Band gaps of crystals that contain antimony

For 9 crystals that contain antimony, the table gives the band gaps as calculated with r2SCAN in GPAW. Structures were not relaxed with the method used here but earlier, with rev-vdW-DF2. The mean atomic mass follows from the chemical formula alone and did not need any calculation.

| crystal | structure | band gap (eV) | mean atomic mass (u) |
|---|---|---|---|
| Sc2GeSb2S7 | P-3m1 | 0.835 | 53 |
| ScGe2SbS5 | P3m1 | 0.851 | 52 |
| Ge2BiSbS5 | P3m1 | 0.655 | 71 |
| Sc2GeSb2Te7 | P-3m1 | 0.278 | 108 |
| Ga2SbCl | P-6m2 | 0.000 | 74 |
| GaGe2SbTe5 | P3m1 | 0.000 | 108 |
| AlGe2SbSe5 | P3m1 | 0.392 | 77 |
| GeBiSb3Te7 | P3m1 | 0.242 | 128 |
| GeBi2Sb2Se7 | P3m1 | 0.275 | 107 |

Averaged over the 3 crystals that contain sulfur, the band gap is 0.780 eV, compared with 0.198 eV for the rest. In most cases, a crystal with a larger band gap has a lower mean atomic mass. Against this tendency, Sc2GeSb2Te7 has a larger band gap than Ga2SbCl (0.278 eV against 0.000 eV) and still a higher mean atomic mass (108 u against 74 u).